### Calculated density, mean nearest-neighbour distance, effective electron mass and formation energy of crystals that contain indium

For 10 crystals that contain indium, the density, mean nearest-neighbour distance, effective electron mass and formation energy were calculated with PBEsol in the unnamed code. The values are collected in the following table. Calculations such as these cannot establish that every crystal here can be made, and some of the crystals exist only on paper.

\begin{tabular}{lrrrr}
\hline
crystal & density (g/cm³) & mean nearest-neighbour distance (Å) & electron mass (mₑ) & formation energy (eV/atom) \\
\hline
AlInCu2O4 (C2/m) & 5.87 & 1.8824 & 0.52 & -1.5792 \\
In4SeS3 (Pm) & 5.54 & 2.5418 & 0.22 & -0.5214 \\
Ga2InAsP2 (Cc) & 4.80 & 2.4062 & 0.06 & -0.3038 \\
YSc2In3N6 (I4mm) & 6.76 & 2.2622 & 0.29 & -0.8632 \\
AlGaIn4P6 (P3m1) & 4.34 & 2.4589 & 0.12 & -0.2707 \\
LuGa4In3O12 (R3) & 7.08 & 2.0055 & 0.23 & -1.9121 \\
ScAlInN3 (P-3m1) & 5.93 & 2.1711 & 0.52 & -0.9823 \\
ScGa2InO6 (R3) & 6.03 & 1.9761 & 0.30 & -2.2436 \\
Al2GaIn3As4P2 (P1) & 4.71 & 2.4494 & 0.06 & -0.3058 \\
In2SeS2 (Cc) & 4.69 & 2.4890 & 0.16 & -0.5423 \\
\hline
\end{tabular}

With 2.5418 Å, the mean nearest-neighbour distance of In4SeS3 is the largest in the table. That of AlInCu2O4, 1.8824 Å, is the smallest. A crystal with a larger mean nearest-neighbour distance usually also has a higher formation energy, with some exceptions. The comparison of In2SeS2 with Ga2InAsP2 departs from the trend: the mean nearest-neighbour distance is 2.4890 Å for In2SeS2 and 2.4062 Å for Ga2InAsP2, but the formation energy is -0.5423 eV/atom and -0.3038 eV/atom, so In2SeS2 has the lower value.